**Computed ionisation energy and minimum direct gap in sheets that contain oxygen**

We calculated the ionisation energy and minimum direct gap of 9 sheets that contain oxygen with HSE06@PBE in GPAW and give the results in the table. All structures used here come from an earlier relaxation with r2SCAN+rVV10.

```
crystal            form  ionisation energy (eV)  minimum direct gap (eV)
NbSn2BiO6  single layer                     6.1                    4.155
HfSnO3         2 layers                     5.5                    4.371
B2O3           3 layers                     8.7                    7.239
CdH2O2         3 layers                     5.6                    3.560
GeO            2 layers                     5.5                    2.328
MgH2O2         4 layers                     5.8                    5.011
SnPHO3         2 layers                     6.6                    4.983
Hg2MoO4    single layer                     7.7                    3.910
SnPbO2         2 layers                     4.7                    1.998
```

The minimum direct gap is largest for B2O3 (7.239 eV) and smallest for SnPbO2 (1.998 eV). The minimum direct gap and the ionisation energy tend to go together. A larger minimum direct gap usually comes with a higher ionisation energy. One case against the tendency: MgH2O2 has a minimum direct gap of 5.011 eV and Hg2MoO4 one of 3.910 eV, but the ionisation energy of MgH2O2 (5.8 eV) is lower than that of Hg2MoO4 (7.7 eV).